**Density and mean nearest-neighbour distance for a set of crystals of three elements**

We calculated the density and mean nearest-neighbour distance of 19 crystals of three elements. The method was PBEsol, and the program was VASP 6.6.1. Unlike the other columns, the mean atomic mass follows directly from the formula.

| crystal | density (g/cm³) | mean atomic mass (u) | mean nearest-neighbour distance (Å) |
|---|---|---|---|
| Na2MnO2 (P-3m1) | 3.100 | 27 | 2.184 |
| Ba2SbI (P3m1) | 4.290 | 131 | 3.423 |
| MgMnO2 (R-3m) | 4.584 | 28 | 2.140 |
| Sr2SeO (P4/mmm) | 4.610 | 68 | 2.896 |
| YSc5N6 (P2/m) | 4.699 | 33 | 2.240 |
| YGaN2 (Cm) | 5.459 | 47 | 2.034 |
| RbHgF3 (cubic perovskite) | 6.076 | 69 | 2.460 |
| In2Sn2Se5 (Cm) | 6.104 | 96 | 2.748 |
| ZrCdO3 (R-3) | 6.337 | 50 | 2.085 |
| InCuO2 (I-42d) | 6.371 | 53 | 2.063 |
| AlAuTe2 (P3m1) | 6.579 | 120 | 2.645 |
| TaPO (C2/m) | 6.637 | 76 | 2.071 |
| ZrCrN2 (P-6) | 6.735 | 43 | 1.995 |
| CaCu4As2 (R-3m) | 6.791 | 63 | 2.507 |
| Mn3Co2Ni (Cmmm) | 8.300 | 57 | 2.444 |
| Zn3Pt3Bi2 (Pmm2) | 13.726 | 150 | 2.625 |
| InAu6Sn (P4/mmm) | 16.136 | 177 | 2.939 |
| NaLaPt10 (P6/mmm) | 16.322 | 176 | 2.734 |
| ZnAuPt4 (P-6) | 19.095 | 174 | 2.735 |

In most cases, a crystal with a higher mean atomic mass also has a larger mean nearest-neighbour distance. This is a tendency, not a law. Among the departures from this tendency is Zn3Pt3Bi2. Its mean atomic mass of 150 u exceeds the 68 u of Sr2SeO, whereas its mean nearest-neighbour distance (2.625 Å) is smaller than the 2.896 Å found for Sr2SeO. The mean nearest-neighbour distance ranges from 1.995 Å for ZrCrN2 to 3.423 Å for Ba2SbI.